Lattice thermal conductivity at 300 K, lattice parameter a and Young's modulus for a set of crystals with the half-Heusler structure

This table contains calculated values of lattice thermal conductivity at 300 K, lattice parameter a and Young's modulus for 11 crystals with the half-Heusler structure. All calculations were done in UPET using PET-OMat-S.

```
crystal  lattice thermal conductivity at 300 K (W/(m K))   a (Å)  Young's modulus (GPa)
ScAuSn                                                 8  6.5106                  103.3
ZrCoAs                                                19  5.8362                  206.8
TiPtSi                                                27  5.8956                  185.9
LuPdSb                                                 7  6.5192                  120.0
HfNiSi                                                32  5.7688                  236.3
ScPdSb                                                12  6.3797                  127.4
HfPdGe                                                14  6.1387                  141.1
TiNiGe                                                19  5.6617                  198.3
TaCoSn                                                19  5.9631                  204.5
HfNiSn                                                16  6.1031                  195.6
HfPtSi                                                23  6.0926                  195.7
```

The Young's modulus is highest for HfNiSi (236.3 GPa) and lowest for ScAuSn (103.3 GPa). A higher Young's modulus usually goes together with a smaller lattice parameter a in this table. The trend is broken by ZrCoAs and TiNiGe. With 206.8 GPa, ZrCoAs has a higher Young's modulus than TiNiGe with 198.3 GPa, but the lattice parameter a of ZrCoAs (5.8362 Å) is larger than that of TiNiGe (5.6617 Å). For the 3 crystals that contain palladium, the mean Young's modulus is 129.5 GPa. The rest have a mean of 190.8 GPa.